Calculated elastic constant C44, bulk modulus and elastic constant C33 of crystals that contain silver

The following table gives elastic constant C44, bulk modulus and elastic constant C33 for each of 10 crystals that contain silver, as calculated at the PET-MAD-S 1.6 level in UPET.

| crystal | structure | C44 (GPa) | bulk modulus (GPa) | C33 (GPa) |
|---|---|---|---|---|
| Ca3Ag3BiP2 | P-6 | 36.98 | 59 | 106.80 |
| YMgAg | P-62m | 28.57 | 50 | 54.78 |
| CuAgHgGeS4 | I-4 | 28.02 | 63 | 73.27 |
| BeAg2GeS4 | I-4 | 25.46 | 64 | 75.22 |
| GaAgTe2 | I-42d | 22.46 | 45 | 54.71 |
| NaAgBrCl | R3m | 12.68 | 34 | 47.88 |
| NaAgBr2 | P4/mmm | 10.49 | 35 | 63.15 |
| Li2Ag | P6/mmm | 9.91 | 33 | 117.38 |
| Cs2AgBiSb2 | P-4m2 | 6.22 | 18 | 28.79 |
| AgInTe2 | R3m | 5.83 | 37 | 52.45 |

The elastic constant C44 ranges from 5.83 GPa for AgInTe2 to 36.98 GPa for Ca3Ag3BiP2. There is a general tendency for the elastic constant C44 to be higher in crystals whose bulk modulus is higher. Against this trend, BeAg2GeS4 has a higher bulk modulus than Ca3Ag3BiP2 (64 GPa versus 59 GPa), and still the elastic constant C44 of BeAg2GeS4 is lower: 25.46 GPa against 36.98 GPa. A further exception appears for AgInTe2 and NaAgBrCl. Here AgInTe2 has a higher bulk modulus, 37 GPa compared with 34 GPa, but an elastic constant C44 that is lower, 5.83 GPa compared with 12.68 GPa.